### Crystals of four elements: maximum atomic spin moments

We calculated maximum atomic spin moments for 12 crystals of four elements. The method was optB88-vdW. The program was SIESTA 5.4.2. The results are listed below. Before these calculations, all structures had been relaxed with PBEsol. The mean atomic mass follows directly from the formula of each crystal.

| crystal | structure | max. spin moment of an atom (μB) | mean atomic mass (u) |
|---|---|---|---|
| SrRu2PbO6 | I-42m | 0.93 | 59.30 |
| Ca3ZrOsO7 | I4mm | 0.01 | 42.81 |
| Nb2CrWN4 | Pmm2 | 1.13 | 59.71 |
| Al4CoNiPt2 | I4mm | 0.48 | 76.96 |
| Ba3ZrOsO7 | I4mm | 0.05 | 67.12 |
| ZrTi2NbO8 | P-4m2 | 0.29 | 33.99 |
| MnFe2CoNi12 | R-3m | 3.03 | 58.12 |
| HfTi2NbO8 | Cmm2 | 0.30 | 41.26 |
| MnFe2Ni12Pd | R-3m | 2.90 | 61.09 |
| Ca2Ti2MnO8 | C2/m | 2.68 | 27.60 |
| Fe8Co4Ni3Pd | Pmm2 | 2.64 | 60.31 |
| Fe8Co4NiPd3 | Pmm2 | 2.75 | 66.28 |

In this table, mean atomic mass and maximum atomic spin moment show no clear relation. The maximum atomic spin moment ranges from 0.01 μB for Ca3ZrOsO7 to 3.03 μB for MnFe2CoNi12.